The table below lists 7 films with (100) faces with their density of states near the Fermi level, surface energy and mean nearest-neighbour distance, all calculated with optB88-vdW in SIESTA 5.4.2.

```json
[
  {"crystal": "TiVNiGe(100)", "crystal structure": "Pmn2_1", "film": "4.2 Å", "DOS within 0.2 eV of the Fermi level (states/eV per atom)": 1.2, "surface energy (J/m²)": 1.825, "mean nearest-neighbour distance (Å)": 2.392},
  {"crystal": "TiMoSi2(100)", "crystal structure": "P2_1/m", "film": "9.7 Å", "DOS within 0.2 eV of the Fermi level (states/eV per atom)": 0.8, "surface energy (J/m²)": 1.746, "mean nearest-neighbour distance (Å)": 2.527},
  {"crystal": "IrTe2(100)", "crystal structure": "C2/m", "film": "10.1 Å", "DOS within 0.2 eV of the Fermi level (states/eV per atom)": 0.6, "surface energy (J/m²)": 0.781, "mean nearest-neighbour distance (Å)": 2.646},
  {"crystal": "SnSb(100)", "crystal structure": "I-4m2", "film": "9.1 Å", "DOS within 0.2 eV of the Fermi level (states/eV per atom)": 0.5, "surface energy (J/m²)": 0.459, "mean nearest-neighbour distance (Å)": 3.062},
  {"crystal": "NiSi(100)", "crystal structure": "Pnma", "film": "10.3 Å", "DOS within 0.2 eV of the Fermi level (states/eV per atom)": 0.4, "surface energy (J/m²)": 2.309, "mean nearest-neighbour distance (Å)": 2.302},
  {"crystal": "Ni2SiGe(100)", "crystal structure": "Pmn2_1", "film": "10.2 Å", "DOS within 0.2 eV of the Fermi level (states/eV per atom)": 0.4, "surface energy (J/m²)": 1.790, "mean nearest-neighbour distance (Å)": 2.311},
  {"crystal": "CdAg2(100)", "crystal structure": "Immm", "film": "9.1 Å", "DOS within 0.2 eV of the Fermi level (states/eV per atom)": 0.4, "surface energy (J/m²)": 1.093, "mean nearest-neighbour distance (Å)": 2.906}
]
```

There is no clear trend between the density of states near the Fermi level and the mean nearest-neighbour distance here.